### Band gap and volume per atom of crystals that contain zinc

The table lists band gap and volume per atom for 14 crystals that contain zinc, calculated with PBEsol in CP2K 2026.2. Mean atomic masses come from the formulas, not from the calculations. As usual for PBEsol, the calculated band gaps are likely smaller than measured values.

| crystal | structure | band gap (eV) | volume per atom (Å³) | mean atomic mass (u) |
|---|---|---|---|---|
| Mg3ZnO4 | P4/mmm | 2.28 | 9.66 | 25.3 |
| ZnF2 | fluorite | 3.20 | 10.45 | 34.5 |
| ZnF2 | P4_2/mnm | 3.27 | 11.71 | 34.5 |
| MnZn | CsCl type | 0.00 | 13.05 | 60.2 |
| BaZnF4 | R-3m | 3.43 | 15.12 | 46.5 |
| Zn3P2 | P-3m1 | 0.00 | 16.35 | 51.6 |
| BaZnSO | Cmcm | 2.16 | 19.49 | 62.7 |
| NaZnAs | half-Heusler | 0.00 | 20.66 | 54.4 |
| ZnSe | P6_3mc | 1.11 | 22.68 | 72.2 |
| ZnSnP2 | I-42d | 0.70 | 22.86 | 61.5 |
| ZnTe | NiAs type | 0.00 | 23.48 | 96.5 |
| ZnAl2Se4 | I-4 | 2.10 | 23.95 | 62.2 |
| ZnCuTe2 | Pmc2_1 | 0.00 | 26.54 | 96.0 |
| K4ZnP2 | R-3m | 0.98 | 33.77 | 40.5 |

Volume per atom ranges from 9.66 Å³ for Mg3ZnO4 to 33.77 Å³ for K4ZnP2. Where the volume per atom is larger, the mean atomic mass is usually higher too. K4ZnP2 does not fit this trend. Its volume per atom is larger than that of BaZnSO (33.77 Å³ against 19.49 Å³), yet its mean atomic mass is lower (40.5 u against 62.7 u). Mean volume per atom: 12.43 Å³ for the 3 crystals that contain fluorine, 21.14 Å³ for the rest.